Calculations with r2SCAN, carried out in GPAW, provide the band gap and longitudinal speed of sound of the 7 crystals that contain mercury listed below.

| crystal | structure | band gap (eV) | longitudinal speed of sound (km/s) |
|---|---|---|---|
| HgPbTe2 | P4/mmm | 0.00 | 2.7 |
| HgS | wurtzite | 0.00 | 3.2 |
| HgCdTe2 | P6_3mc | 0.27 | 3.0 |
| AlCdCuHgSe4 | I-4 | 0.46 | 3.9 |
| ZnHgSeS | Pmm2 | 0.55 | 3.7 |
| Zn3HgSe4 | P-4m2 | 1.00 | 3.9 |
| HgS | P3_221 | 1.76 | 2.1 |

No clear relation between band gap and longitudinal speed of sound is apparent in this table.